In this section I turn to 11 crystals that contain zinc. Their density, effective electron mass and volume per atom, as listed below, come from calculations with PBEsol that I carried out in VASP 6.6.1. The mean atomic mass is derived from the formula of each crystal and not from the calculations.

```
crystal	density (g/cm³)	electron mass (mₑ)	mean atomic mass (u)	volume per atom (Å³)
MgZnCd2Te4 (Pm)	5.3	0.088	103	32.39
Zn2Cd2TeSeS2 (P-42_1m)	5.2	0.092	78	24.80
MgZn4Te2Se3 (R3m)	5.1	0.094	78	25.45
NaLiZn3Te4 (P-43m)	5.0	0.110	82	27.08
Zn2GaAgS4 (Ama2)	4.5	0.133	55	20.19
Mg5ZnHg2Te4S4 (P1)	4.6	0.134	77	27.41
MgZnGa2In2O8 (Pm)	5.9	0.217	42	11.70
Zn6As2PBr3 (P1)	5.1	0.429	68	21.86
Li2ZnCdF6 (R3)	4.6	0.526	31	11.11
Zn6WMoN8 (Pm)	6.8	1.455	49	12.05
ZnPtF6 (R-3)	6.3	2.822	47	12.41
```

I find that mean atomic mass and volume per atom tend to rise together: where the mean atomic mass is higher, the volume per atom is usually larger as well. Consider Zn2Cd2TeSeS2 and Mg5ZnHg2Te4S4. The mean atomic mass is 78 u for Zn2Cd2TeSeS2 and 77 u for Mg5ZnHg2Te4S4, so Zn2Cd2TeSeS2 has the higher mean atomic mass. Its volume per atom, however, is smaller: 24.80 Å³, as against 27.41 Å³. The mean volume per atom is 27.43 Å³ for the 5 crystals that contain tellurium and 14.89 Å³ for all the others.